Listed below are the band gap and effective hole mass of 12 crystals that contain scandium. The values were calculated with SIESTA 5.4.2 at the LDA level. Prior to these calculations, all structures were relaxed with PBEsol. Unlike the other quantities, the mean atomic mass is fixed by the chemical formula and requires no calculation.

| crystal | structure | band gap (eV) | hole mass (mₑ) | mean atomic mass (u) |
|---|---|---|---|---|
| Sc2AlN3 | C2/c | 0.395 | 0.40 | 26.49 |
| Sc2ZnO4 | R3m | 2.659 | 0.98 | 31.33 |
| Li2ScBiS4 | C2/m | 1.448 | 0.63 | 49.51 |
| Sc2GaInS6 | Cm | 1.296 | 0.65 | 46.68 |
| Sc2AlInN4 | R-3m | 1.262 | 0.63 | 35.97 |
| ScAl2Ga2N5 | R3m | 2.728 | 0.71 | 30.84 |
| ScInC3N6 | R3c | 2.613 | 1.26 | 25.44 |
| YSc2InN4 | I-4m2 | 0.610 | 0.32 | 43.71 |
| Sc4AlInN6 | Pm | 0.769 | 0.62 | 33.81 |
| YSc3In2N6 | C2/m | 0.620 | 0.48 | 44.79 |
| YScInN3 | Imm2 | 1.057 | 0.61 | 48.45 |
| BaSc2HfO6 | Pmc2_1 | 3.423 | 1.52 | 50.17 |

A broad positive correlation between band gap and effective hole mass is observed, with a larger band gap mostly going together with a larger effective hole mass. An exception is provided by ScAl2Ga2N5 and ScInC3N6: ScAl2Ga2N5 has the larger band gap (2.728 eV against 2.613 eV), yet its effective hole mass is smaller (0.71 mₑ against 1.26 mₑ). When the crystals are divided according to whether they contain yttrium, mean effective hole masses of 0.47 mₑ (for the 3 that do) and 0.82 mₑ (for the others) are obtained. It is not shown by such calculations that all of these crystals can be produced, and several are known only from theory.